The numbers below are calculated, not measured: density and volume per atom for 7 crystals of space group P4mm, obtained with PET-OMat-S in UPET. Keep in mind that the mean atomic mass comes from the formula, not from the calculations.

```
crystal,density (g/cm³),volume per atom (Å³),mean atomic mass (u)
TiRu2WN2,10.6,12.1,77.0
RuBiO3,9.1,13.1,71.6
BiFeO3,7.5,13.9,62.6
Al2FeMo3,7.5,14.7,66.3
Ru4SbP,9.9,15.5,92.8
Ta3SbO10,5.1,19.1,58.9
SrHfSb2Se2,7.0,26.3,111.3
```

In this set, TiRu2WN2 has the highest density, 10.6 g/cm³, and Ta3SbO10 the lowest, 5.1 g/cm³. Looking down the columns, crystals with a larger volume per atom usually show a lower density. Compare Ru4SbP with BiFeO3. Although Ru4SbP has the larger volume per atom, 15.5 Å³ against 13.9 Å³, its density of 9.9 g/cm³ is higher than that of BiFeO3, 7.5 g/cm³. Ru4SbP is denser than BiFeO3 despite having the larger volume per atom. With a mean atomic mass of 92.8 u against 62.6 u, the heavier atoms explain the difference.